### Results for crystals that contain tellurium: minimum direct gap and density

The table lists minimum direct gap and density for 9 crystals that contain tellurium, calculated with PBEsol in VASP. The mean atomic mass is not a result of the calculations, but follows directly from the chemical formula.

```
crystal      structure  minimum direct gap (eV)  mean atomic mass (u)  density (g/cm³)
Mg5CdTe6          P31m                     2.06                  83.3             4.12
AuSbTe2O8           P2                     0.74                  58.5             6.51
Zn4TeS3          P-4m2                     1.13                  60.7             4.74
MgZn2Cd3Te6       P3m1                     0.83                 104.8             5.44
AlInCdTe4          I-4                     1.18                 109.2             5.51
Ga2TeSe2            P1                     1.07                  85.0             5.32
LuTlTe2         I4/mcm                     0.89                 158.6             8.15
Zn3Te2Se          Imm2                     1.03                  88.4             5.64
Cd3TeO6         P2_1/c                     0.60                  56.1             7.39
```

Among these crystals, LuTlTe2 has the highest density, 8.15 g/cm³, and Mg5CdTe6 has the lowest, 4.12 g/cm³. As a rule, though not without exceptions, the minimum direct gap is smaller for crystals whose density is higher. A departure from this pattern is seen for AlInCdTe4 and Ga2TeSe2. Their densities are 5.51 g/cm³ and 5.32 g/cm³, so AlInCdTe4 has the higher density, but the minimum direct gaps are 1.18 eV and 1.07 eV, so the minimum direct gap of AlInCdTe4 is larger.